Calculated change in volume per atom and distance to the site's neighbours of point defects in crystals that contain aluminium

The table lists the change in volume per atom and distance to the site's neighbours of 10 point defects in crystals that contain aluminium, all calculated with MACE-MPA-0+D3(BJ) in MACE.

```
crystal,crystal structure,defect,change in volume (%),mean distance to neighbours (Å)
ScAlN2,C2/m,"Ge-doped, cell of 32 atoms",9.0,2.4465
AlGaO3,Cm,5.56% P,6.1,2.0968
LaYAl2O6,R32,"Cd-doped, cell of 40 atoms",4.9,2.1731
Al2PN,R3m,25% O,3.9,2.1897
Al2O3,Pbcn,"Er-doped, cell of 40 atoms",3.5,2.1913
AlGaInAs3,P3m1,"Sn-doped, cell of 24 atoms",1.8,2.6490
Al2GaSb3,P3m1,6.25% Hg,0.7,2.7592
Al5InAs6,Cm,6.67% Zn,0.6,2.4701
InAlSb2,P-4m2,"Si-doped, −2.25% biaxial strain in the (001) plane, cell of 32 atoms",-0.2,2.5939
Al2GaInO6,R3,"Si-doped, cell of 40 atoms",-1.0,1.8357
```

The change in volume per atom does not follow the distance to the site's neighbours in any clear way within this set.